Results for point defects in crystals that contain cadmium: gap between filled and empty levels and outward shift of the neighbours

Calculations were carried out with VASP 6.6.1 at the PBEsol level for 20 point defects in crystals that contain cadmium. The gap between filled and empty levels and outward shift of the neighbours obtained are listed below.

| crystal | crystal structure | defect | gap between filled and empty levels (eV) | mean outward shift of neighbours (Å) |
|---|---|---|---|---|
| Li4CdP2 | R-3m | P-on-Cd antisite, cell of 28 atoms | 0.00 | −0.46 |
| Cd3Te2Se | P3m1 | Te vacancy (site 1 of 4), cell of 35 atoms | 0.39 | −0.46 |
| ZnCd4Te4Se | R3m | Te vacancy (site 1 of 4), cell of 29 atoms | 0.56 | −0.40 |
| MgCdHgS3 | P3m1 | S vacancy (next to 3 Cd and 1 Hg), cell of 23 atoms | 1.24 | −0.29 |
| Zn2CdO3 | P3m1 | O vacancy (site 3 of 6), cell of 35 atoms | 0.12 | −0.24 |
| Al2CdS4 | spinel | S vacancy, cell of 27 atoms | 1.39 | −0.22 |
| Zn3CdS4 | P3m1 | Cd vacancy, cell of 31 atoms | 0.00 | −0.21 |
| Cd2WMoO8 | P2 | O vacancy (site 1 of 4), cell of 23 atoms | 1.02 | −0.20 |
| Sc2CdO4 | spinel | Sc-on-Cd antisite, cell of 28 atoms | 0.00 | −0.16 |
| Zn2CdTe3 | P3m1 | Zn-on-Cd antisite, cell of 24 atoms | 0.85 | −0.13 |
| In2CdO4 | spinel | O vacancy, cell of 27 atoms | 0.20 | −0.08 |
| CdHgTeSe | Pmm2 | Se vacancy, cell of 31 atoms | 0.58 | −0.08 |
| ZnCd3Se2S2 | P3m1 | S vacancy (next to 1 Cd and 3 Zn), cell of 31 atoms | 0.95 | 0.00 |
| Zn3Cd3SeS5 | P3m1 | S vacancy (site 3 of 5), cell of 35 atoms | 1.19 | 0.01 |
| Cd4HgTe3Se2 | Imm2 | Hg-on-Cd antisite (site 2 of 4), cell of 30 atoms | 0.02 | 0.02 |
| Mg4CdS5 | R3m | Mg vacancy (site 2 of 4), cell of 29 atoms | 0.00 | 0.05 |
| CdHg5Te6 | P31m | Hg-on-Te antisite (site 2 of 3), cell of 36 atoms | 0.00 | 0.06 |
| MgIn4CdO8 | F-43m | O vacancy (next to 3 In and 1 Mg), cell of 27 atoms | 0.50 | 0.06 |
| Zn3CdSeS3 | P3m1 | Se-on-S antisite (next to 3 Cd and 1 Zn), +3% biaxial strain in the (0001) plane, cell of 32 atoms | 1.23 | 0.08 |
| HgCdTe2 | R3m | Te-on-Hg antisite, cell of 28 atoms | 0.37 | 0.16 |

Within this table, the gap between filled and empty levels shows no recognisable trend with the outward shift of the neighbours.